# Calculated band gaps of crystals that contain zinc

Calculated values of band gaps for 13 crystals that contain zinc are collected in the table. The calculations used WC in SIESTA 5.4.2. All structures come from an earlier relaxation with HSE06, a different method. Only the formula is needed for the mean atomic mass, so this column is not a calculated result.

| crystal | structure | band gap (eV) | mean atomic mass (u) |
|---|---|---|---|
| Mg2Zn2SeS3 | R3m | 1.88 | 44.3 |
| Mg2Zn3TeSe4 | R3m | 0.59 | 68.8 |
| ZnIn4As4S | R3m | 0.00 | 85.6 |
| Zn2SiO4 | I-42d | 2.83 | 31.8 |
| Cu2ZnSnS4 | I-4 | 0.42 | 54.9 |
| Zn2Hg2SeS3 | R3m | 0.27 | 88.4 |
| Zn2GeO4 | I-42d | 2.00 | 38.2 |
| ZnGa4As4S | R3m | 0.55 | 67.6 |
| ZnSnO3 | R3c | 1.36 | 46.4 |
| Sc4ZnAs4S | R3m | 1.26 | 57.7 |
| ZnAl4As4S | R3m | 1.44 | 50.5 |
| Zn4SiGeO8 | I-4 | 2.39 | 35.0 |
| Zn2Cd2SeS3 | R3m | 1.20 | 66.3 |

In most cases, the mean atomic mass is lower where the band gap is larger. Mg2Zn3TeSe4 runs against this: its band gap is larger than that of Cu2ZnSnS4 (0.59 eV against 0.42 eV), yet its mean atomic mass, 68.8 u, is higher than the 54.9 u of Cu2ZnSnS4.